**Minimum direct gap and lattice parameter a of crystals with the cubic perovskite structure**

For each of 9 crystals with the cubic perovskite structure the table gives minimum direct gap and lattice parameter a from PBE+U calculations run in VASP 6.6.1.

| crystal | minimum direct gap (eV) | a (Å) |
|---|---|---|
| CsCaF3 | 6.945 | 4.58 |
| CsMgF3 | 6.699 | 4.25 |
| HfPbO3 | 2.478 | 4.15 |
| PbZrO3 | 2.437 | 4.19 |
| BaTiO3 | 2.216 | 4.05 |
| SnPbO3 | 2.021 | 4.13 |
| HfSnO3 | 1.796 | 4.14 |
| ZrSnO3 | 1.781 | 4.17 |
| TiSnO3 | 1.541 | 3.97 |

In this table, a larger lattice parameter a usually comes with a larger minimum direct gap. Not every pair fits. Although the lattice parameter a of ZrSnO3 is larger than that of BaTiO3 (4.17 Å, 4.05 Å), its minimum direct gap, 1.781 eV, is smaller than the 2.216 eV of BaTiO3. The minimum direct gap is largest for CsCaF3 (6.945 eV) and smallest for TiSnO3 (1.541 eV).